A comparison of mean nearest-neighbour distance and maximum atomic spin moment across crystals of space group Pm-3m

The mean nearest-neighbour distance and maximum atomic spin moment of 9 crystals of space group Pm-3m are given in the table below. None of these values is measured: each was calculated with PBEsol in GPAW 26.7.0.

| crystal | mean nearest-neighbour distance (Å) | max. spin moment of an atom (μB) |
|---|---|---|
| Mn3InN | 2.08 | 1.1 |
| ZnFe3C | 2.02 | 1.4 |
| Mn3GeC | 2.03 | 0.9 |
| Mn4Te3Se | 2.77 | 3.9 |
| CeIr3B | 2.28 | 0.1 |
| Mn3InC | 2.09 | 1.4 |
| Mn3GaC | 2.04 | 1.3 |
| Mn3AlC | 2.04 | 1.2 |
| Fe3NiN | 2.02 | 2.3 |

Knowing the maximum atomic spin moment of a crystal in this table does not say much about its mean nearest-neighbour distance.